**Calculated Debye temperature and maximum zone-centre phonon frequency without LO shift of crystals of space group P-3m1**

For each of 7 crystals of space group P-3m1, the table gives Debye temperature and maximum zone-centre phonon frequency without LO shift. The values come from calculations with MACE-MPA-0, carried out in MACE 0.3.16.

| crystal | elastic Debye temperature (K) | max. phonon at Γ, no LO shift (cm⁻¹) |
|---|---|---|
| CrMo3N4 | 741 | 625 |
| TiNb2N3 | 600 | 531 |
| HfMo2N3 | 551 | 548 |
| Co2Cu | 464 | 246 |
| ScIn2Cu3O6 | 346 | 675 |
| Li6I3N | 266 | 654 |
| Rb3I2Br | 110 | 100 |

Between maximum zone-centre phonon frequency without LO shift and Debye temperature there is no evident correlation here.